Point defects in crystals that contain silicon compared by substitution energy and maximum gap near the Fermi level

Tabulated are calculated substitution energy and maximum gap near the Fermi level (HSE06, the unnamed code) for 11 point defects in crystals that contain silicon.

| crystal | crystal structure | defect | substitution energy (eV) | max. gap near the Fermi level (eV) |
|---|---|---|---|---|
| Ag2SiTe3 | Cmc2_1 | Au-doped, cell of 36 atoms | 0.3 | 1.185 |
| SiC | zinc blende | Fe-doped, cell of 54 atoms | 4.1 | 1.938 |
| Si3N4 | P31c | Pd-doped, cell of 28 atoms | 8.5 | 2.366 |
| SiO2 | P4_2/mnm | Re-doped, cell of 48 atoms | 6.4 | 2.466 |
| Ni2SiO4 | spinel | Cu-doped, cell of 28 atoms | 2.1 | 2.760 |
| In2Si2O7 | C2/m | Hg-doped, cell of 33 atoms | 5.4 | 2.959 |
| BeSiN2 | Pna2_1 | Se-doped, cell of 64 atoms | 7.2 | 3.466 |
| MgGa2SiN4 | I-42m | Ge-doped, cell of 40 atoms | 3.0 | 3.975 |
| MgSiN2 | Pna2_1 | Mn-doped, cell of 32 atoms | 1.1 | 4.602 |
| SiN2 | Pa-3 | Zn-doped, cell of 48 atoms | 6.5 | 5.134 |
| Y2Si2O7 | P2_1/m | S-doped, cell of 44 atoms | 3.8 | 6.319 |

S-doped Y2Si2O7 has the largest maximum gap near the Fermi level (6.319 eV), Au-doped Ag2SiTe3 the smallest (1.185 eV). Across the table, the maximum gap near the Fermi level gives little indication of the substitution energy.